The density and density of states near the Fermi level in this table belong to 12 crystals of space group C2/m and result from calculations with r2SCAN in VASP.

| crystal | density (g/cm³) | DOS within 0.2 eV of the Fermi level (states/eV per atom) |
|---|---|---|
| NbMo7 | 9.930 | 0.52 |
| Nb2W5 | 16.055 | 0.41 |
| Al3Ni2Cu3 | 6.607 | 0.31 |
| In2AgAu3 | 13.037 | 0.26 |
| Ir2B3 | 13.651 | 0.29 |
| Ti4CN3 | 5.266 | 0.37 |
| NbWSi4 | 7.695 | 0.24 |
| Al2Cu | 4.602 | 0.26 |
| PbBi | 10.152 | 0.53 |
| Hf2V2CN3 | 10.235 | 0.49 |
| W6Mo | 17.846 | 0.42 |
| Ta2Nb3C5 | 10.374 | 0.33 |

If you sort by density of states near the Fermi level, the densities come out with no clear pattern. The density of states near the Fermi level ranges from 0.24 states/eV per atom for NbWSi4 up to 0.53 states/eV per atom for PbBi.